**Results for crystals that contain titanium: mean nearest-neighbour distance and Poisson's ratio**

Using GPAW 26.7.0 at the PBEsol level, I obtained the mean nearest-neighbour distance and Poisson's ratio of 15 crystals that contain titanium, as listed below.

| crystal | structure | mean nearest-neighbour distance (Å) | Poisson's ratio |
|---|---|---|---|
| Ti3Au | Cu3Au type | 2.84 | 0.411 |
| ZrTiIrMo | F-43m | 2.75 | 0.315 |
| TiTaW2 | Pmmm | 2.75 | 0.365 |
| TiWSi2Ge2 | P4mm | 2.66 | 0.192 |
| MgTiSe3 | R-3 | 2.56 | 0.315 |
| TiAlNi2 | Heusler | 2.53 | 0.326 |
| TiFeTe | half-Heusler | 2.52 | 0.284 |
| HfTiSe2S2 | C2 | 2.32 | 0.256 |
| Ba2TiNbO6 | Fm-3m | 2.18 | 0.252 |
| TiNbCN | P4/mmm | 2.17 | 0.234 |
| PbTiO3 | cubic perovskite | 2.12 | 0.280 |
| MgTiO3 | cubic perovskite | 2.06 | 0.297 |
| TiMo2SiC4 | P3m1 | 1.97 | 0.372 |
| TiH2 | I4/mmm | 1.90 | 0.419 |
| TiSiO4 | Cmmm | 1.83 | 0.259 |

In this table I find no clear relation between the mean nearest-neighbour distance and the Poisson's ratio. In this table TiH2 has the highest Poisson's ratio, 0.419, and TiWSi2Ge2 the lowest, 0.192.